Calculated maximum gap near the Fermi level, distance to the site's neighbours and change in volume per atom for point defects in crystals that contain tellurium

For 7 point defects in crystals that contain tellurium the maximum gap near the Fermi level, distance to the site's neighbours and change in volume per atom were computed with r2SCAN+rVV10, using VASP, and the results are listed below.

```
crystal	crystal structure	defect	max. gap near the Fermi level (eV)	mean distance to neighbours (Å)	change in volume (%)
Ge4TeSeS2	Pm	6.25% Ga	0.516	2.687	-1.254
Mo4Te5Se3	Pm	Bi-doped, cell of 24 atoms	0.815	2.871	0.818
WTe2	P6_3/mmc	I-doped, cell of 24 atoms	0.546	2.786	0.098
Ge3SnTeSe3	Pm	8.33% Sb	0.532	2.727	-0.019
ScGeBiTe4	R3m	Sb-doped, cell of 28 atoms	0.903	3.086	1.876
GeSb2Te4	R3m	Lu-doped, cell of 28 atoms	0.331	3.020	0.439
Sb2Te2S	R3m	7.14% Bi, +1.2% biaxial strain in the (0001) plane	0.775	3.168	1.109
```

- On the whole, the change in volume per atom rises along with the distance to the site's neighbours: where the distance to the site's neighbours is larger, the change in volume per atom is usually larger too.
- The trend does not hold everywhere. Lu-doped GeSb2Te4 has a larger distance to the site's neighbours than Bi-doped Mo4Te5Se3 (3.020 Å vs. 2.871 Å), and still its change in volume per atom (0.439 %) is smaller than that of Bi-doped Mo4Te5Se3 (0.818 %).
- The mean change in volume per atom is -0.152 % for the 3 crystals that contain selenium and 0.880 % for all the others.
- Looking at the change in volume per atom, the range runs from -1.254 % for Ge4TeSeS2 with 6.25% Ga up to 1.876 % for Sb-doped ScGeBiTe4.